Maximum zone-centre phonon frequency without LO shift, formation energy and minimum direct gap of crystals of three elements

Each row of the table belongs to one of 15 crystals of three elements and gives maximum zone-centre phonon frequency without LO shift, formation energy and minimum direct gap, calculated with PBEsol in VASP.

```
crystal   structure  max. phonon at Γ, no LO shift (cm⁻¹)  formation energy (eV/atom)  minimum direct gap (eV)
Al3GaO6          R3                                 717.7                     -2.8466                     4.86
CsBiF4         R-3m                                 426.1                     -2.5779                     4.60
Zr3SiO8       P-43m                                 805.1                     -3.3774                     3.98
Al5GaN6          R3                                 716.9                     -1.3685                     3.69
SrTiO3         P4mm                                 544.5                     -3.2847                     2.24
CsAsCl4        Cmmm                                 272.9                     -1.0877                     2.17
Ca2PbO4      I4/mmm                                 667.5                     -1.9894                     1.87
SrZn2O3        Immm                                 581.4                     -1.9140                     1.87
MgPbO2       P4/nmm                                 643.6                     -1.7630                     1.77
Cs2HgTe2       Pbam                                 204.0                     -0.7541                     1.76
Cs2ZrI6       Fm-3m                                 179.9                     -1.4719                     1.69
RbTlO2         R-3m                                 411.3                     -1.0788                     1.06
Sn2AsP          R3m                                 363.0                      0.0563                     0.94
K2AuP          Cmcm                                 321.2                     -0.4729                     0.83
RbSnAs       P6_3mc                                 210.6                     -0.3786                     0.47
```

On the whole, the crystals with a larger minimum direct gap are those with a lower formation energy, with some exceptions. Al5GaN6 runs against this: its minimum direct gap is larger than that of Ca2PbO4 (3.69 eV against 1.87 eV), yet its formation energy, -1.3685 eV/atom, is higher than the -1.9894 eV/atom of Ca2PbO4. The formation energy is highest for Sn2AsP (0.0563 eV/atom) and lowest for Zr3SiO8 (-3.3774 eV/atom). The 3 crystals that contain arsenic have a mean formation energy of -0.4700 eV/atom, the others one of -1.9083 eV/atom.